**Crystals of space group P-4m2 compared by minimum direct gap and longitudinal speed of sound**

The values in the following table, the minimum direct gap and longitudinal speed of sound of 7 crystals of space group P-4m2, were obtained from LDA calculations in Quantum ESPRESSO. The mean atomic mass needs no calculation of the crystal, since it follows from the formula alone.

```
crystal,minimum direct gap (eV),longitudinal speed of sound (km/s),mean atomic mass (u)
ScInN2,2.06,6.239,47
Al2AsP,1.31,6.722,40
InBN2,0.91,7.727,38
GaBP2,0.58,7.830,36
ZnCd2HgS4,0.57,4.191,77
B2PN,0.35,12.822,17
ZnCd2HgTe4,0.25,3.303,125
```

Here the longitudinal speed of sound and the mean atomic mass rank the crystals in exactly opposite order. If we separate the 3 crystals that contain boron from the rest, their mean longitudinal speed of sound is 9.460 km/s, compared with 5.114 km/s for the rest. At 12.822 km/s, the longitudinal speed of sound of B2PN is the highest in the table. At the other end stands ZnCd2HgTe4, whose longitudinal speed of sound of 3.303 km/s is the lowest.